## Crystals that contain magnesium: band gap, mean nearest-neighbour distance, density and formation energy

The following table collects the band gap, mean nearest-neighbour distance, density and formation energy for 9 crystals that contain magnesium. Every entry comes from a calculation with PBEsol in GPAW.

| crystal | band gap (eV) | mean nearest-neighbour distance (Å) | density (g/cm³) | formation energy (eV/atom) |
|---|---|---|---|---|
| MgZn2CdGe2O8 (Imm2) | 1.2 | 1.949 | 5.78 | -1.72 |
| SrMgHfTiO6 (F-43m) | 1.6 | 2.117 | 5.76 | -2.94 |
| BaSrMgTeO6 (F-43m) | 2.4 | 2.123 | 6.10 | -2.39 |
| BaMg2O3 (Immm) | 3.1 | 2.155 | 4.90 | -2.65 |
| MgHgF3 (cubic perovskite) | 0.0 | 2.166 | 7.32 | -2.39 |
| CaMg2AsN (P4/mmm) | 0.0 | 2.341 | 3.48 | -0.89 |
| MgZnHg2Te4 (I-4) | 0.5 | 2.696 | 6.42 | -0.38 |
| LiMgPdSn (P4_222) | 0.0 | 2.770 | 6.27 | -0.54 |
| Li2MgIn (Heusler) | 0.0 | 2.873 | 3.48 | -0.25 |

If we sort by formation energy, Li2MgIn comes out on top with -0.25 eV/atom and SrMgHfTiO6 ends up last with -2.94 eV/atom. In most rows, the mean nearest-neighbour distance is larger when the formation energy is higher. This is a tendency rather than a strict rule.

A departure from this is found for MgZn2CdGe2O8 and BaMg2O3. Although the formation energy of MgZn2CdGe2O8 is higher (-1.72 eV/atom versus -2.65 eV/atom), its mean nearest-neighbour distance is smaller (1.949 Å versus 2.155 Å). The 4 crystals that contain oxygen have a mean formation energy of -2.42 eV/atom. For the others, the mean is -0.89 eV/atom.